Table of band gaps for crystals of space group R3m that contain oxygen

This table holds calculated values, not measured ones: the band gaps of 13 crystals of space group R3m that contain oxygen, obtained with PBEsol in the unnamed code. I did not calculate the mean atomic mass. It comes directly from the chemical formula.

```
crystal,mean atomic mass (u),band gap (eV)
Al2O3,20.39,3.84
ScAlMgO4,22.89,4.26
CrO2,28.00,0.28
AlZnInO4,38.74,1.80
MgInGaO4,38.98,2.07
KIO3,42.80,2.15
Zn3InGaO6,43.33,1.00
InGaZnO4,44.85,1.17
BaTiO3,46.64,2.32
Zn3In2O6,47.43,0.58
KCaHfBiO6,56.26,1.50
HfO2,70.16,4.30
TlO3I,75.86,2.33
```

The largest band gap in the table belongs to HfO2, at 4.30 eV, and the smallest to CrO2, at 0.28 eV. If I sort the crystals by mean atomic mass, the band gaps show no clear pattern along the list. Compare BaTiO3 with Zn3In2O6. With 46.64 u and 47.43 u, the two are almost alike in mean atomic mass, yet the band gap is 2.32 eV for BaTiO3 and 0.58 eV for Zn3In2O6. I expect the band gaps from PBEsol to be smaller than measured ones, as they usually are.